### Calculated density and volume per atom, crystals that contain sulfur

For 8 crystals that contain sulfur I ran WC calculations in GPAW. The table gives the resulting density and volume per atom.

```
crystal   structure  density (g/cm³)  volume per atom (Å³)
Mg6SeS5        P3m1             2.30                  23.1
MgZnS2        P-4m2             3.06                  20.8
LiSbS2     I4_1/amd             4.07                  19.7
KLuS2          R-3m             4.82                  24.0
HfSF2        P4/mmm             5.01                  20.6
SnPb2S3        Immm             6.98                  24.9
Hg2TeS         P3m1             7.76                  30.0
Pb3TeSeS       P3m1             8.23                  28.9
```

Pb3TeSeS has the highest density in the table, 8.23 g/cm³. Mg6SeS5 has the lowest, 2.30 g/cm³. The density and the volume per atom tend to rise together in this table.

LiSbS2 and Mg6SeS5 go against this. LiSbS2 has the higher density (4.07 g/cm³ against 2.30 g/cm³), yet its volume per atom is smaller: 19.7 Å³ against 23.1 Å³. Mean atomic mass in u, divided by volume per atom in Å³, and multiplied by 1.6605, gives the density in g/cm³.